This entry gives distance to the site's neighbours, substitution energy and change in volume per atom for 6 palladium-doped crystals that contain nickel. The values come from SevenNet-l3i5 calculations in SevenNet 0.13.0.

| crystal | crystal structure | defect | mean distance to neighbours (Å) | substitution energy (eV) | change in volume (%) |
|---|---|---|---|---|---|
| Ni3Pt | Cu3Au type | Pd-doped, cell of 32 atoms | 2.6328 | 0.36 | 1.234 |
| Ni | fcc | Pd-doped, cell of 27 atoms | 2.5371 | 0.20 | 1.886 |
| Ni2Ge | P6_3/mmc | Pd-doped, cell of 36 atoms | 2.6302 | 0.17 | 1.406 |
| HfNi2 | cubic Laves | Pd-doped, cell of 24 atoms | 2.5284 | −0.05 | 1.662 |
| AlNi | R-3m | Pd-doped, +1.6% biaxial strain in the (0001) plane, cell of 32 atoms | 2.6858 | −0.35 | 0.917 |
| NiCu | P4/mmm | Pd-doped, cell of 32 atoms | 2.5920 | −0.41 | 1.515 |

The change in volume per atom mostly runs against the distance to the site's neighbours. A larger distance to the site's neighbours tends to mean a smaller change in volume per atom. An example that breaks the trend is Pd-doped Ni, whose distance to the site's neighbours of 2.5371 Å is larger than the 2.5284 Å of Pd-doped HfNi2, but whose change in volume per atom of 1.886 % is larger than the 1.662 % of Pd-doped HfNi2. Pd-doped AlNi has the largest distance to the site's neighbours in the table, 2.6858 Å. Pd-doped HfNi2 has the smallest distance to the site's neighbours, 2.5284 Å.